Calculations with PBE in VASP gave the density and volume per atom of 14 crystals that contain indium. The table shows the results. The formula alone gives the mean atomic mass. No calculation is needed for it.

| crystal | structure | density (g/cm³) | volume per atom (Å³) | mean atomic mass (u) |
|---|---|---|---|---|
| K2In2Ag3 | P-6m2 | 4.100 | 36.54 | 90.21 |
| InHgSe | P4/mmm | 6.426 | 33.97 | 131.46 |
| ScIn4 | P-43m | 5.241 | 31.95 | 100.85 |
| In2S | R3m | 5.108 | 28.36 | 87.23 |
| InSe | P6/mmm | 5.716 | 28.15 | 96.90 |
| AlIn2 | fluorite | 5.348 | 26.56 | 85.54 |
| InP | wurtzite | 4.578 | 26.44 | 72.90 |
| GaIn3P4 | P-4m2 | 4.471 | 24.98 | 67.26 |
| InBiSe4 | F-43m | 7.149 | 24.76 | 106.61 |
| TaInS3 | I4/mcm | 5.979 | 21.77 | 78.39 |
| InP | P4/mmm | 5.571 | 21.73 | 72.90 |
| AlGa2InB4P8 | Cm | 3.559 | 16.69 | 35.77 |
| InBiO4 | P-1 | 7.857 | 13.66 | 64.63 |
| Sc2InN3 | P-3m1 | 5.677 | 12.03 | 41.13 |

K2In2Ag3 has the largest volume per atom in the table, 36.54 Å³. Sc2InN3 has the smallest, 12.03 Å³. The volume per atom tends to follow the mean atomic mass. When the mean atomic mass is higher, the volume per atom is mostly larger. InBiSe4 and In2S go against this trend. InBiSe4 has the higher mean atomic mass of the two, 106.61 u against 87.23 u. Yet its volume per atom is smaller: 24.76 Å³ against 28.36 Å³.